## Shear modulus, Poisson's ratio, elastic constant C11 and lattice parameter a across crystals with the Heusler structure

Below are shear modulus, Poisson's ratio, elastic constant C11 and lattice parameter a of 19 crystals with the Heusler structure. All values come from PET-OMat-S calculations in UPET.

```
crystal,shear modulus (GPa),Poisson's ratio,C11 (GPa),a (Å)
CuAgPd2,25.17,0.4105,137.21,6.239
MnPd2Sn,23.29,0.4096,124.52,6.422
AlNi2W,43.64,0.4029,227.32,5.906
ZnNi2Si,42.25,0.3857,193.96,5.688
In2CoCu,26.20,0.3810,114.27,6.361
Al2NiAg,35.19,0.3738,148.04,6.090
MgGaNi2,35.59,0.3680,134.46,5.911
TiAl2Pt,40.63,0.3650,177.02,6.241
ZnNi2Cu,49.19,0.3614,174.56,5.703
Mn2ReSi,85.72,0.3576,346.90,5.755
Li2NdSm,9.25,0.3418,28.63,7.611
Li2TlAg,13.16,0.3320,40.16,6.608
LiIn2Ru,36.87,0.3200,112.02,6.526
MgNi2Sn,46.39,0.3188,141.00,6.165
Li2TlPb,14.61,0.2944,48.26,7.051
Li2MnSn,19.45,0.2885,42.81,6.445
TmInFe2,27.66,0.2817,65.31,6.506
TiBeCo2,101.73,0.2674,320.92,5.583
NaLi2As,24.05,0.2098,58.71,6.433
```

The lattice parameter a is largest for Li2NdSm, at 7.611 Å, and smallest for TiBeCo2, at 5.583 Å. In most cases, the elastic constant C11 decreases as the lattice parameter a increases. Against this tendency, TiAl2Pt has a larger lattice parameter a than MgGaNi2 (6.241 Å against 5.911 Å) and still a higher elastic constant C11 (177.02 GPa against 134.46 GPa). A further deviation concerns AlNi2W and ZnNi2Cu. Although AlNi2W has the larger lattice parameter a (5.906 Å, compared with 5.703 Å for ZnNi2Cu), its elastic constant C11 is higher, at 227.32 GPa compared with 174.56 GPa for ZnNi2Cu. ZnNi2Cu and Mn2ReSi match closely in lattice parameter a, at 5.703 Å and 5.755 Å, while their elastic constant C11 values, 174.56 GPa and 346.90 GPa, are clearly apart. The 6 crystals that contain lithium have a mean lattice parameter a of 6.779 Å, the others one of 6.044 Å.